## Table of point defects in crystals that contain chlorine with their maximum atomic spin moment and gap between filled and empty levels

Calculations with PBEsol, run in VASP, provide the maximum atomic spin moment and gap between filled and empty levels of the 12 point defects in crystals that contain chlorine in the table below.

| crystal | crystal structure | defect | max. spin moment of an atom (μB) | gap between filled and empty levels (eV) |
|---|---|---|---|---|
| KFeCl4 | P2_1/c | S-doped, cell of 24 atoms | 3.72 | 0.378 |
| CrClO | – | 12.5% N, sheet | 2.80 | 0.000 |
| Na3ClO | Pm-3m | O interstitial, cell of 41 atoms | 0.86 | 0.000 |
| CaCl2 | Pnnm | 25% Sb | 0.36 | 0.410 |
| BaCl2 | Pnma | 12.5% La | 0.36 | 0.063 |
| BaSrCl4 | P4/mmm | Cl interstitial, cell of 25 atoms | 0.35 | 0.021 |
| Mg4AsBr3Cl2 | P-62m | Mg vacancy (next to 2 As and 3 Br), cell of 29 atoms | 0.34 | 0.766 |
| LiCl | rock salt | Pb-doped, cell of 32 atoms | 0.28 | 0.000 |
| Pb2BrClF2 | P4mm | Pb-on-Br antisite, cell of 24 atoms | 0.19 | 0.000 |
| KCl | Immm | K vacancy, −1% biaxial strain in the (110) plane, cell of 31 atoms | 0.09 | 0.000 |
| Ba2BiSbCl2O4 | Amm2 | Cl vacancy (4-fold site), cell of 29 atoms | 0.05 | 0.351 |
| K3I2Cl | C2/m | I vacancy, +2.4% biaxial strain in the (11-20) plane, cell of 23 atoms | 0.01 | 0.000 |

We find no clear pattern between the gap between filled and empty levels and the maximum atomic spin moment in these crystals. Of all entries, S-doped KFeCl4 has the largest maximum atomic spin moment, at 3.72 μB, and the I vacancy in K3I2Cl the smallest maximum atomic spin moment, at 0.01 μB.